**Table of Poisson's ratio, shear modulus and density for crystals that contain sodium**

Here you find 7 crystals that contain sodium with their Poisson's ratio, shear modulus and density, each calculated with SevenNet-0+D3(BJ) in SevenNet 0.13.0.

\begin{tabular}{lrrrr}
\hline
crystal & structure & Poisson's ratio & shear modulus (GPa) & density (g/cm³) \\
\hline
NaLiTa2O6 & Pmm2 & 0.31 & 74.6 & 6.5 \\
NaNbO3 & R3c & 0.33 & 43.9 & 4.4 \\
NaLi3Ta2Nb2O12 & Cm & 0.39 & 15.7 & 4.4 \\
NaBiAsBr & R3m & 0.33 & 11.0 & 5.8 \\
NaYSO & Pmm2 & 0.40 & 9.5 & 2.9 \\
Na3AlGeSe & Ima2 & 0.33 & 8.6 & 2.8 \\
KNa4AgSb2 & R-3m & 0.39 & 5.2 & 3.6 \\
\hline
\end{tabular}

NaLiTa2O6 has the highest density in the table, 6.5 g/cm³, and Na3AlGeSe has the lowest, 2.8 g/cm³. Sort the table by density, and the shear modulus mostly increases along with it. The tendency breaks for NaBiAsBr and NaNbO3. With 5.8 g/cm³ against 4.4 g/cm³, the density of NaBiAsBr is higher, yet its shear modulus (11.0 GPa) is lower than that of NaNbO3 (43.9 GPa).